### Calculated electron affinity, minimum direct gap and ionisation energy of films that contain nitrogen

The following table gathers calculated electron affinity, minimum direct gap and ionisation energy for 6 films that contain nitrogen. The calculations were performed in SIESTA 5.4.2 at the PBEsol level. The crystal structures had previously been relaxed with PBE.

```
crystal	crystal structure	film	electron affinity (eV)	minimum direct gap (eV)	ionisation energy (eV)
ScAl2Ga3N6(100)	–	10 Å, Sc at the surface	2.0	2.285	4.32
YAl3N4(11-20)	P3m1	6.5 Å	2.2	2.321	4.56
InBPN(11-20)	R3m	8.5 Å	4.6	0.177	4.72
In4P3N(11-20)	R3m	8.1 Å	4.4	0.909	5.21
Ga2PN(11-20)	P3m1	3.6 Å	3.2	2.221	5.38
Ge2SiN4(010)	P2_1/m	7.6 Å	5.0	0.814	5.78
```

The ionisation energy is highest for Ge2SiN4(010), with 5.78 eV, and lowest for ScAl2Ga3N6(100), with 4.32 eV. In most cases, the crystal with the higher ionisation energy of a given pair is also the one with the larger electron affinity. Compare Ga2PN(11-20) with InBPN(11-20): the ionisation energy is higher for Ga2PN(11-20) (5.38 eV, against 4.72 eV), whereas the electron affinity is smaller (3.2 eV, against 4.6 eV).